Computed formation energy, density and lattice parameter a of crystals of space group P-4m2 that contain sulfur

Here 12 crystals of space group P-4m2 that contain sulfur are listed with formation energy, density and lattice parameter a. These values were calculated in SevenNet with SevenNet-0. The mean atomic mass is not a calculated result. It follows from the formula.

```json
[
  {"crystal": "LuTaS4", "formation energy (eV/atom)": -1.186, "density (g/cm³)": 6.7, "mean atomic mass (u)": 80.69, "a (Å)": 4.342},
  {"crystal": "HfSnS4", "formation energy (eV/atom)": -0.805, "density (g/cm³)": 5.5, "mean atomic mass (u)": 70.91, "a (Å)": 4.392},
  {"crystal": "Zr2HfTiS8", "formation energy (eV/atom)": -1.294, "density (g/cm³)": 4.6, "mean atomic mass (u)": 55.44, "a (Å)": 4.370},
  {"crystal": "Be2SeS", "formation energy (eV/atom)": -0.933, "density (g/cm³)": 3.4, "mean atomic mass (u)": 32.26, "a (Å)": 3.538},
  {"crystal": "ZrHfS4", "formation energy (eV/atom)": -1.391, "density (g/cm³)": 5.3, "mean atomic mass (u)": 66.33, "a (Å)": 4.402},
  {"crystal": "ZrHf3S8", "formation energy (eV/atom)": -1.390, "density (g/cm³)": 6.0, "mean atomic mass (u)": 73.60, "a (Å)": 4.392},
  {"crystal": "HfSn3S8", "formation energy (eV/atom)": -0.496, "density (g/cm³)": 4.7, "mean atomic mass (u)": 65.92, "a (Å)": 4.242},
  {"crystal": "HfPtS4", "formation energy (eV/atom)": -0.616, "density (g/cm³)": 7.2, "mean atomic mass (u)": 83.64, "a (Å)": 4.248},
  {"crystal": "Zr3HfS8", "formation energy (eV/atom)": -1.390, "density (g/cm³)": 4.7, "mean atomic mass (u)": 59.05, "a (Å)": 4.414},
  {"crystal": "Hg2SeS", "formation energy (eV/atom)": -0.165, "density (g/cm³)": 7.4, "mean atomic mass (u)": 128.05, "a (Å)": 4.334},
  {"crystal": "CdZnS2", "formation energy (eV/atom)": -0.710, "density (g/cm³)": 4.3, "mean atomic mass (u)": 60.48, "a (Å)": 4.007},
  {"crystal": "HfTi3S8", "formation energy (eV/atom)": -1.120, "density (g/cm³)": 4.4, "mean atomic mass (u)": 48.21, "a (Å)": 4.263}
]
```

- At 4.414 Å, Zr3HfS8 has the largest lattice parameter a in the table. At the other end stands Be2SeS, with 3.538 Å.
- Crystals with a larger lattice parameter a mostly have a lower formation energy. The rule has exceptions.
- The tendency fails for Hg2SeS and Be2SeS. The lattice parameter a is 4.334 Å for Hg2SeS and 3.538 Å for Be2SeS. The formation energy is -0.165 eV/atom for Hg2SeS and -0.933 eV/atom for Be2SeS, so that of Hg2SeS is higher.
- The crystals HfSnS4 and ZrHfS4 have nearly the same lattice parameter a, 4.392 Å and 4.402 Å. Their formation energy differs clearly, with -0.805 eV/atom for HfSnS4 and -1.391 eV/atom for ZrHfS4.
- Averaged over the 8 crystals that contain hafnium, the lattice parameter a is 4.340 Å. Averaged over the others, it is 4.055 Å.